## A comparison of elastic constant C11 and Young's modulus in crystals that contain nickel

In the following table, 17 crystals that contain nickel are compared by their elastic constant C11 and Young's modulus. These values come from calculations with MACE-MPA-0 in MACE.

<table>
<tr><th>crystal</th><th>structure</th><th>C11 (GPa)</th><th>Young's modulus (GPa)</th></tr>
<tr><td>InNiAuSn</td><td>P3m1</td><td>113.05</td><td>81.1</td></tr>
<tr><td>FeNiSb</td><td>P-62m</td><td>159.48</td><td>63.3</td></tr>
<tr><td>InNiCuAg</td><td>P4/mmm</td><td>161.83</td><td>78.6</td></tr>
<tr><td>GaNi</td><td>CsCl type</td><td>168.37</td><td>98.5</td></tr>
<tr><td>NiSi</td><td>CsCl type</td><td>172.81</td><td>47.2</td></tr>
<tr><td>Ni2RuSi6</td><td>P-3m1</td><td>184.89</td><td>86.9</td></tr>
<tr><td>CoNiOsSi6</td><td>P3m1</td><td>210.48</td><td>88.5</td></tr>
<tr><td>Ni3RuSi8</td><td>P4/mmm</td><td>216.57</td><td>113.1</td></tr>
<tr><td>FeNiSi4</td><td>R-3m</td><td>222.64</td><td>116.1</td></tr>
<tr><td>ZnNiRu2</td><td>P4/mmm</td><td>236.71</td><td>147.6</td></tr>
<tr><td>Fe5Co2Ni3</td><td>P4/mmm</td><td>269.75</td><td>154.7</td></tr>
<tr><td>ZrCoNiSi2</td><td>I-4m2</td><td>281.50</td><td>240.0</td></tr>
<tr><td>NbNi4</td><td>I4/m</td><td>291.04</td><td>222.6</td></tr>
<tr><td>FeNi4Ir2Ge</td><td>P4/mmm</td><td>353.72</td><td>235.2</td></tr>
<tr><td>Ti4NiRu5</td><td>P4/mmm</td><td>358.60</td><td>242.3</td></tr>
<tr><td>Co3Ni2Ru</td><td>P3m1</td><td>365.23</td><td>255.8</td></tr>
<tr><td>CoNi2</td><td>CdI2 type</td><td>371.10</td><td>264.4</td></tr>
</table>

Looking at the Young's modulus, the two ends of the range are CoNi2 with 264.4 GPa and NiSi with 47.2 GPa. As a rough trend, the Young's modulus is higher for crystals whose elastic constant C11 is higher. NiSi departs from this tendency: its elastic constant C11 is higher than that of InNiAuSn (172.81 GPa against 113.05 GPa), yet its Young's modulus is lower (47.2 GPa against 81.1 GPa).